## Shear modulus, volume per atom and Debye temperature across crystals that contain cobalt

This table lists the shear modulus, volume per atom and Debye temperature of 7 crystals that contain cobalt. We calculate all values with PET-OMat-S in UPET 0.3.1.

| crystal | shear modulus (GPa) | volume per atom (Å³) | elastic Debye temperature (K) |
|---|---|---|---|
| Fe2Co3Pt3 (P4mm) | 89 | 13.0 | 352 |
| MnCoNiPt (Pmm2) | 75 | 12.7 | 353 |
| TiAlCoRh (Pmmm) | 65 | 13.5 | 419 |
| Co2Ni4P3 (Amm2) | 63 | 10.9 | 438 |
| TiCoGe2 (Pmn2_1) | 42 | 14.5 | 332 |
| CoPdSn2 (P-3m1) | 42 | 18.9 | 274 |
| MnCoTe2 (P-3m1) | 30 | 20.0 | 239 |

In most cases, a crystal whose Debye temperature is higher has a smaller volume per atom. The tendency does not hold for TiAlCoRh and Fe2Co3Pt3. Although TiAlCoRh has a higher Debye temperature (419 K, against 352 K for Fe2Co3Pt3), its volume per atom of 13.5 Å³ is larger than the 13.0 Å³ of Fe2Co3Pt3. At 20.0 Å³, the volume per atom of MnCoTe2 is the largest in the table. Co2Ni4P3 sits at the other end with 10.9 Å³.